# Table of minimum direct gap and electron affinity for films that contain tellurium

Data: minimum direct gap and electron affinity of 9 films that contain tellurium, each value calculated in the unnamed code with HSE06.

\begin{tabular}{lrrrr}
\hline
crystal & crystal structure & film & minimum direct gap (eV) & electron affinity (eV) \\
\hline
ZnTe(11-20) & P6\_422 & 9.2 Å & 1.3 & 3.9 \\
Sc2TeS2(010) & Immm & 10.1 Å & 2.2 & 3.9 \\
Ga2GeTe(110) & I-42d & 12.6 Å & 1.3 & 3.8 \\
Sn2Te5(100) & C2/m & 17.5 Å & 1.3 & 3.7 \\
Zn4CdTeSe4(010) & Imm2 & 6.2 Å & 1.9 & 3.5 \\
Zn2BeTeSe2(11-20) & P3m1 & 6.0 Å & 2.9 & 3.5 \\
ZnCd4Te4Se(100) & I-4m2 & 4.5 Å & 2.6 & 3.3 \\
TeO2(100) & P4\_12\_12 & 7.3 Å & 4.3 & 2.3 \\
Sr5TeSe4(001) & I4/m & 12.6 Å & 3.0 & 2.0 \\
\hline
\end{tabular}

In most cases, a crystal whose electron affinity is larger has a smaller minimum direct gap. Compare Sc2TeS2(010) with Sn2Te5(100): the electron affinity is 3.9 eV and 3.7 eV, so Sc2TeS2(010) has the larger electron affinity. The minimum direct gap of Sc2TeS2(010) (2.2 eV) is nevertheless larger than that of Sn2Te5(100) (1.3 eV).